**Ionisation energy, band gap and surface energy computed for films with (100) faces that contain hydrogen**

The table listed the ionisation energy, band gap and surface energy of 11 films with (100) faces that contain hydrogen, calculated with PBEsol in VASP.

```
crystal	crystal structure	film	ionisation energy (eV)	band gap (eV)	surface energy (J/m²)
CaPbH4(100)	Pmn2_1	5.4 Å	3.425	0.87	0.51
La4H3N3(100)	P2/m	6.0 Å	3.945	1.55	0.78
K2HBrO(100)	P2_1/m	19.0 Å	4.474	3.40	0.19
BaH2(100)	Pnma	16.6 Å	4.585	2.50	0.44
K2PtH4(100)	I4/mmm	5.7 Å	4.821	3.03	0.23
YbH2(100)	Pnma	11.3 Å	5.429	2.89	0.83
AlH3(100)	Pnnm	8.1 Å	5.434	2.45	0.74
MgH2(100)	rutile	11.2 Å	5.971	3.05	0.66
InHO2(100)	Pmn2_1	4.9 Å	6.114	1.48	1.38
PbHBrO(100)	Pnma	10.9 Å	6.544	2.73	0.33
Mg3H2Cl4(100)	I4/mmm	7.3 Å	7.361	4.39	0.14
```

Mg3H2Cl4(100) showed the largest band gap in the table (4.39 eV), while the smallest band gap, 0.87 eV, was found for CaPbH4(100). Crystals with a larger band gap tended to have a lower surface energy. Compared with CaPbH4(100), YbH2(100) had a larger band gap, 2.89 eV against 0.87 eV, but a higher surface energy, 0.83 J/m² against 0.51 J/m², contrary to the tendency. Another exception was found for MgH2(100) and PbHBrO(100). Although MgH2(100) had the larger band gap, at 3.05 eV compared with 2.73 eV for PbHBrO(100), its surface energy (0.66 J/m²) was higher than that of PbHBrO(100) (0.33 J/m²).